Using optB86b-vdW in VASP, we calculated the effective hole mass and band gap of 6 crystals of three elements, and the results are listed below. Structure relaxation was done separately, with PBEsol, ahead of the calculations reported here. The column for mean atomic mass is taken from the formula of each crystal, not from the calculations.

```
crystal,structure,mean atomic mass (u),hole mass (mₑ),band gap (eV)
ScInO3,C2/m,41.6,2.774,3.0
Ge2N2O,Cc,37.9,1.880,2.5
Ce2ZrO6,P-3m1,51.9,2.147,1.8
InBiO3,C2/m,74.4,0.951,1.7
Li9P2N,R-3m,11.5,0.953,1.0
Lu3InN4,I4/mmm,87.0,0.304,0.7
```

For band gap, the extremes are ScInO3 (3.0 eV), with the largest value, and Lu3InN4 (0.7 eV), with the smallest value. In most cases, the crystals with a larger effective hole mass also show a larger band gap. Exceptions exist. Take Ce2ZrO6: its effective hole mass, 2.147 mₑ, is larger than that of Ge2N2O, 1.880 mₑ. Yet its band gap, 1.8 eV, is smaller than that of Ge2N2O, 2.5 eV.